The following table summarises maximum shift of a host atom, outward shift of the neighbours and density of states near the Fermi level for 10 point defects in crystals that contain niobium. The values were computed in Quantum ESPRESSO at the PBEsol level.

```
crystal	crystal structure	defect	max. shift of a host atom (Å)	mean outward shift of neighbours (Å)	DOS within 0.4 eV of the Fermi level (states/eV per atom)
TiTaNbC3	Imm2	C vacancy (site 2 of 3), cell of 29 atoms	0.100	0.09	0.3
Nb2PtRu	P4/mmm	Nb-on-Pt antisite, cell of 32 atoms	0.239	0.07	0.8
Ti4NbN5	C2/m	Ti vacancy (site 1 of 2), cell of 29 atoms	0.125	0.06	0.4
Ti2Nb2CN3	Cmmm	N vacancy (next to 2 Nb and 4 Ti), cell of 31 atoms	0.069	0.05	0.4
Ti2NbMoN4	P-3m1	N vacancy (next to 3 Nb and 3 Ti), cell of 31 atoms	0.089	0.05	0.6
Nb3AlC2	P6_3/mmc	Nb-on-Al antisite, cell of 48 atoms	0.066	0.02	0.4
TiTaNb2Si4	Pmm2	Si-on-Ti antisite, cell of 32 atoms	0.208	-0.01	0.5
TaNbCN	R3m	Ta-on-Nb antisite, cell of 28 atoms	0.025	-0.02	0.3
TaNbMo2	I4/mmm	Nb vacancy, −3% biaxial strain in the (001) plane, cell of 31 atoms	0.058	-0.05	0.7
Sr2TiNbO6	P4/mmm	O vacancy (next to 2 Nb), cell of 29 atoms	0.154	-0.09	0.3
```

Among the 4 crystals that contain carbon, the density of states near the Fermi level averages 0.3 states/eV per atom, against 0.6 states/eV per atom among the others. No clear relation between the density of states near the Fermi level and the maximum shift of a host atom is found in this table.